### Table of minimum optical phonon frequency, lattice parameter a and band gap for crystals of space group P-4m2

For 10 crystals of space group P-4m2, the minimum optical phonon frequency, lattice parameter a and band gap were calculated with PBE+D3(BJ) in the unnamed plane-wave code and are given in the table.

| crystal | min. optical phonon at Γ (cm⁻¹) | a (Å) | band gap (eV) |
|---|---|---|---|
| Bi2SI2O | -85.5 | 4.2969 | 1.232 |
| ZnHgI4 | 14.6 | 4.2533 | 1.552 |
| Bi2SBr2O | -82.0 | 4.2450 | 1.164 |
| Bi2SCl2O | -81.8 | 4.2075 | 1.246 |
| CdCl2 | 49.1 | 4.0453 | 2.982 |
| SiPbS4 | 29.6 | 3.5869 | 0.540 |
| SiSnS4 | 42.1 | 3.5338 | 1.223 |
| YGaN2 | 160.5 | 3.4732 | 0.436 |
| TiSiS4 | 42.6 | 3.4334 | 0.712 |
| SiGeS4 | 44.0 | 3.4156 | 1.384 |

The highest minimum optical phonon frequency in the table belongs to YGaN2 (160.5 cm⁻¹), the lowest to Bi2SI2O (-85.5 cm⁻¹). Where the minimum optical phonon frequency is higher, the lattice parameter a is mostly smaller. The tendency fails for CdCl2 and SiSnS4. Although CdCl2 has the higher minimum optical phonon frequency (49.1 cm⁻¹ against 42.1 cm⁻¹), its lattice parameter a is larger (4.0453 Å against 3.5338 Å). In the series SiGeS4 44.0 cm⁻¹, SiSnS4 42.1 cm⁻¹, SiPbS4 29.6 cm⁻¹, the minimum optical phonon frequency decreases at every step down the group. A negative value in the phonon column marks an imaginary frequency. The structure in this form is therefore not stable. The list may include crystals that cannot be made. Such calculations do not decide this, and some entries exist only on paper.